The table lists the formation energy and density of 10 crystals of space group R3m that contain nitrogen, calculated with LDA in CP2K. The mean atomic mass is taken from the formulas. It is not an output of the calculations.

```json
[
  {"crystal": "BSbN2", "formation energy (eV/atom)": 0.121, "mean atomic mass (u)": 40.1, "density (g/cm³)": 6.32},
  {"crystal": "Al2Ga3As3N2", "formation energy (eV/atom)": -0.441, "mean atomic mass (u)": 51.6, "density (g/cm³)": 5.02},
  {"crystal": "Al2GaIn2N5", "formation energy (eV/atom)": -0.846, "mean atomic mass (u)": 42.3, "density (g/cm³)": 5.69},
  {"crystal": "In5AsP3N", "formation energy (eV/atom)": -0.094, "mean atomic mass (u)": 75.6, "density (g/cm³)": 5.37},
  {"crystal": "Al5AsP3N", "formation energy (eV/atom)": -0.608, "mean atomic mass (u)": 31.7, "density (g/cm³)": 2.87},
  {"crystal": "Al2Ga3P2N3", "formation energy (eV/atom)": -0.555, "mean atomic mass (u)": 36.7, "density (g/cm³)": 4.29},
  {"crystal": "Al3GaInN5", "formation energy (eV/atom)": -1.182, "mean atomic mass (u)": 33.6, "density (g/cm³)": 4.90},
  {"crystal": "In2PN", "formation energy (eV/atom)": -0.030, "mean atomic mass (u)": 68.7, "density (g/cm³)": 5.76},
  {"crystal": "Ga3In2As4N", "formation energy (eV/atom)": -0.202, "mean atomic mass (u)": 75.3, "density (g/cm³)": 5.75},
  {"crystal": "Al2In2As3N", "formation energy (eV/atom)": -0.226, "mean atomic mass (u)": 65.3, "density (g/cm³)": 5.01}
]
```

Across the table, a higher density and a higher formation energy generally occur together. Exceptions exist. One is Al2GaIn2N5, whose density of 5.69 g/cm³ is higher than the 5.01 g/cm³ of Al2In2As3N, while its formation energy of −0.846 eV/atom is lower than the −0.226 eV/atom of Al2In2As3N.